This table covers 7 point defects in crystals that contain oxygen. For each of them it gives the maximum gap near the Fermi level and maximum atomic spin moment. The values come from BLYP calculations run in VASP. Each crystal structure was first relaxed with r2SCAN. The present values were calculated afterwards.

```
crystal    crystal structure                                             defect  max. gap near the Fermi level (eV)  max. spin moment of an atom (μB)
AlIn3O6                   R3                         Hg-doped, cell of 40 atoms                                 1.5                               0.1
CaTi2PbO6               P4mm  Ca-on-Ti antisite (site 2 of 2), cell of 40 atoms                                 1.9                               0.0
MgO2                    Pa-3                          B-doped, cell of 48 atoms                                 2.1                               0.1
KTaO3       cubic perovskite                       Ta vacancy, cell of 34 atoms                                 2.4                               0.5
SrSc2O4                 Cmcm                       Sc vacancy, cell of 41 atoms                                 2.7                               0.6
ZrSiO4              I4_1/amd                          W-doped, cell of 48 atoms                                 2.9                               1.6
LiNbO3                   R3c                         Ge-doped, cell of 40 atoms                                 3.2                               0.2
```

Where the maximum gap near the Fermi level is larger, the maximum atomic spin moment is mostly larger too. Compare Ge-doped LiNbO3 with the Sc vacancy in SrSc2O4. Ge-doped LiNbO3 has the larger maximum gap near the Fermi level of the two, 3.2 eV against 2.7 eV. Its maximum atomic spin moment is still smaller, 0.2 μB against 0.6 μB. This pair is an exception. Sorted by maximum gap near the Fermi level, the table starts with Hg-doped AlIn3O6 at 1.5 eV. It ends with Ge-doped LiNbO3 at 3.2 eV.